Calculated values of the density of states near the Fermi level and work function are reported here for 9 films that contain niobium. All calculations used optB88-vdW as implemented in CP2K 2026.2. The geometries were not optimised in these runs but taken from relaxations performed with r2SCAN.

| crystal | crystal structure | film | DOS within 0.2 eV of the Fermi level (states/eV per atom) | work function (eV) |
|---|---|---|---|---|
| Nb8In(110) | I4/mmm | 20.8 Å | 1.132 | 4.82 |
| MgNbPt2(110) | P4/mmm | 6.1 Å | 0.542 | 4.57 |
| NbN(11-20) | WC type | 5.9 Å | 0.647 | 4.36 |
| NbC(001) | rock salt | 8.9 Å | 0.385 | 4.05 |
| TiNbC2(110) | P4/mmm | 6.6 Å | 0.249 | 4.04 |
| ZrNbC2(11-20) | R-3m | 6.4 Å | 0.431 | 3.82 |
| Nb2C(100) | Pnma | 10.9 Å | 0.737 | 3.49 |
| NbO(110) | Pm-3m | 9.9 Å | 0.617 | 3.42 |
| Zr2NbCN2(010) | Imm2 | 4.5 Å | 0.435 | 3.05 |

Within this set, the density of states near the Fermi level shows no consistent dependence on the work function. The largest work function in the table belongs to Nb8In(110) (4.82 eV). The smallest belongs to Zr2NbCN2(010) (3.05 eV).